# Calculated gap between filled and empty levels and defect formation energy of point defects in crystals that contain oxygen

This section reports calculated gap between filled and empty levels and defect formation energy for 20 point defects in crystals that contain oxygen. All values were obtained with PBEsol as implemented in GPAW.

| crystal | crystal structure | defect | gap between filled and empty levels (eV) | defect formation energy (eV) |
|---|---|---|---|---|
| MgZnO2 | P-3m1 | Mg-on-Zn antisite (site 1 of 2), cell of 48 atoms | 2.066 | −2.9 |
| Ba2HfTiO6 | Amm2 | O interstitial, cell of 31 atoms | 2.417 | 1.2 |
| Cu7AgO4 | P2/m | Cu interstitial, cell of 25 atoms | 0.000 | 1.5 |
| MnGeO3 | R-3 | H interstitial, cell of 41 atoms | 0.000 | 1.9 |
| Cr2CoO4 | spinel | Cr vacancy, cell of 27 atoms | 0.000 | 2.6 |
| MgZn2CdO4 | P3m1 | Cd interstitial, cell of 33 atoms | 0.242 | 2.9 |
| Na3SbO3 | I-43m | Na vacancy, cell of 27 atoms | 0.045 | 3.2 |
| AlFeBi2O6 | R3 | Fe-on-Al antisite, cell of 40 atoms | 0.000 | 4.4 |
| Hf3SnO8 | Immm | O vacancy (site 1 of 3), cell of 23 atoms | 1.930 | 4.6 |
| Ba2ZrSnO6 | P4/mmm | Cu interstitial, cell of 31 atoms | 0.000 | 4.6 |
| MgAlInO4 | R3m | O vacancy (next to 3 In and 1 Mg), cell of 27 atoms | 1.470 | 4.7 |
| LuPO4 | I4_1/amd | O vacancy, cell of 35 atoms | 4.296 | 4.9 |
| Zn4SiGeO8 | I-4 | O vacancy (next to 1 Si), cell of 27 atoms | 2.431 | 4.9 |
| SiO2 | rutile | O interstitial, cell of 25 atoms | 5.288 | 5.4 |
| YTaO4 | P2/c | Ta-on-Y antisite, cell of 24 atoms | 0.214 | 5.8 |
| BAsO4 | I-4 | As vacancy, cell of 29 atoms | 0.000 | 8.2 |
| MgSiO3 | Pnma | Mg vacancy, cell of 39 atoms | 0.000 | 8.3 |
| SrAl2B2O7 | R32 | B vacancy, cell of 35 atoms | 0.461 | 11.2 |
| SnSiO4 | Cmmm | Si vacancy, cell of 23 atoms | 0.000 | 13.5 |
| ZrHfO4 | Cmmm | Hf vacancy, cell of 23 atoms | 0.000 | 15.5 |

The gap between filled and empty levels and the defect formation energy do not appear to be related in any systematic way here. The defects are neutral, and each energy is referenced to the pure elements as the source or sink of the exchanged atoms.